Table of point defects in crystals that contain lithium: substitution energy, change in volume per atom and gap between filled and empty levels

Calculated substitution energy, change in volume per atom and gap between filled and empty levels are given for 8 point defects in crystals that contain lithium. The calculations were done with PBEsol in VASP 6.6.1.

| crystal | crystal structure | defect | substitution energy (eV) | change in volume (%) | gap between filled and empty levels (eV) |
|---|---|---|---|---|---|
| Li3NbS4 | P-43m | Cu-doped, cell of 32 atoms | 1.381 | −3.0 | 2.240 |
| LiInTe2 | I-42d | Ga-doped, cell of 32 atoms | 0.022 | −1.2 | 1.486 |
| Li2Cr3TeO8 | R-3m | In-doped, cell of 28 atoms | 1.416 | 3.6 | 0.103 |
| LiAlS2 | R3m | Sn-doped, cell of 28 atoms | 2.144 | 3.2 | 0.046 |
| LiTaO3 | R3c | Pb-doped, cell of 40 atoms | 4.558 | 5.9 | 0.000 |
| Li5NbO5 | C2/m | Pb-doped, cell of 33 atoms | 4.516 | 3.6 | 0.000 |
| LiBiCl6 | R-3 | Ni-doped, cell of 32 atoms | 1.729 | −1.9 | 0.000 |
| Li2Ta2PbO7 | I4/mmm | Zn-doped, cell of 24 atoms | 2.800 | 0.6 | 0.000 |

Averaged over the 4 crystals that contain oxygen, the gap between filled and empty levels is 0.026 eV. Averaged over the others, it is 0.943 eV. When the crystals are compared, a higher substitution energy is usually matched by a smaller gap between filled and empty levels. Against this tendency, the gap between filled and empty levels of Cu-doped Li3NbS4 (2.240 eV) is larger than that of Ga-doped LiInTe2 (1.486 eV), although Cu-doped Li3NbS4 has a higher substitution energy (1.381 eV against 0.022 eV). All defects are taken as neutral, and their energies refer to atoms exchanged with the pure elements.